# Crystals that contain phosphorus: densities of states near the Fermi level

The table lists the densities of states near the Fermi level of 10 crystals that contain phosphorus, calculated with r2SCAN in VASP. These calculations started from structures that had already been relaxed with PBE. The mean atomic mass required no calculation. It was determined from the formula of each crystal.

\begin{tabular}{lrr}
\hline
crystal & DOS within 0.2 eV of the Fermi level (states/eV per atom) & mean atomic mass (u) \\
\hline
AlInSbP (R3m) & 0.03 & 73.6 \\
AlGaSbP (R3m) & 0.02 & 62.4 \\
MgNiPCl (I-4m2) & 0.78 & 37.4 \\
Ta2NbP3 (P-6) & 0.39 & 91.3 \\
TaNb4P5 (R-3m) & 0.68 & 70.7 \\
LaB5P (P4mm) & 0.27 & 32.0 \\
YPbPS (P4/mmm) & 0.04 & 89.8 \\
GaInSbP (P3m1) & 0.13 & 84.3 \\
AlSb2P3 (P-3m1) & 0.32 & 60.6 \\
Y2PTe2O (P-3m1) & 0.52 & 80.0 \\
\hline
\end{tabular}

The density of states near the Fermi level showed no clear dependence on mean atomic mass across the table. Although Ta2NbP3 and YPbPS were nearly matched in mean atomic mass (91.3 u against 89.8 u), the density of states near the Fermi level came out at 0.39 states/eV per atom for Ta2NbP3 and 0.04 states/eV per atom for YPbPS. The calculated density of states near the Fermi level was highest for MgNiPCl (0.78 states/eV per atom) and lowest for AlGaSbP (0.02 states/eV per atom).